The following table holds calculated values of the maximum shift of a host atom, outward shift of the neighbours and defect formation energy for 16 phosphorus vacancies. The calculations were done with MACE-MPA-0 in MACE.

```
crystal     crystal structure                                               defect  max. shift of a host atom (Å)  mean outward shift of neighbours (Å)  defect formation energy (eV)
GaInSbP                  P3m1                          P vacancy, cell of 35 atoms                            2.5                                 −0.49                          0.88
Ga5Sb2AsP2                 Cm            P vacancy (site 1 of 2), cell of 29 atoms                            1.5                                 −0.46                          2.48
Al4SbAsP2                  Cm            P vacancy (site 2 of 2), cell of 31 atoms                            1.4                                 −0.41                          3.39
AlInSbP                 P-4m2           P vacancy (next to 4 Al), cell of 31 atoms                            0.5                                 −0.39                          3.08
Al3Ga2InP6                 Cm            P vacancy (site 1 of 6), cell of 35 atoms                            0.5                                 −0.37                          1.94
Al3GaP4                 P-43m                          P vacancy, cell of 31 atoms                            0.4                                 −0.34                          3.22
GaInP2                  P-4m2                          P vacancy, cell of 31 atoms                            0.6                                 −0.34                          2.04
Al6SbAs2P3                 C2            P vacancy (site 2 of 2), cell of 35 atoms                            0.5                                 −0.30                          3.41
Al4AsP3                   R3m            P vacancy (site 1 of 3), cell of 31 atoms                            0.4                                 −0.27                          3.58
Al5InP6                  P3m1            P vacancy (site 2 of 6), cell of 47 atoms                            0.4                                 −0.27                          3.60
In6P5N                   C222            P vacancy (site 1 of 3), cell of 23 atoms                            0.6                                 −0.19                          1.78
NbP                   WC type                          P vacancy, cell of 35 atoms                            0.1                                  0.02                          1.37
Nb4AsP3                    C2            P vacancy (site 1 of 2), cell of 31 atoms                            0.1                                  0.04                          3.43
NiP3                     Im-3                          P vacancy, cell of 31 atoms                            0.1                                  0.09                          1.15
Co3Ni3P4                 Pmm2  P vacancy (next to 4 Co and 3 Ni), cell of 29 atoms                            0.3                                  0.10                          1.83
BaPtP                   P2_13                          P vacancy, cell of 23 atoms                            0.4                                  0.40                          2.58
```

When the crystals are compared by maximum shift of a host atom and by defect formation energy, no clear connection between the two is found. The mean defect formation energy is 3.17 eV among the 7 crystals that contain aluminium and 1.95 eV among the others. The defect formation energy is highest for the P vacancy in Al5InP6 (3.60 eV) and lowest for the P vacancy in GaInSbP (0.88 eV). The defect energies are for neutral defects, with atoms exchanged with the pure elements.